## Crystals of two elements: calculated formation energy and Drude plasma energy

We calculated the formation energy and Drude plasma energy of 10 crystals of two elements with PBEsol in GPAW 26.7.0. The table gives the values.

```
crystal             formation energy (eV/atom)  Drude plasma energy (eV)
Al3In (Cu3Au type)                      0.1298                     11.94
InAg (C2/m)                             0.0029                      8.95
LiCd (Fd-3m)                           -0.2634                      7.37
TaMo3 (Cmmm)                           -0.0690                      7.18
CuPt (WC type)                         -0.1306                      6.98
WGe (Pmma)                              0.3277                      6.96
BeNi (CsCl type)                       -0.4854                      6.52
MoC (WC type)                          -0.2236                      4.30
LuBi (rock salt)                       -0.7641                      2.81
ScI2 (fluorite)                        -1.0092                      2.56
```

A higher Drude plasma energy tended to go with a higher formation energy in this set. LiCd did not follow this tendency. Its Drude plasma energy was higher than that of WGe (7.37 eV against 6.96 eV), yet its formation energy was lower, at -0.2634 eV/atom against 0.3277 eV/atom. The highest Drude plasma energy in the table was found for Al3In (11.94 eV), the lowest Drude plasma energy for ScI2 (2.56 eV).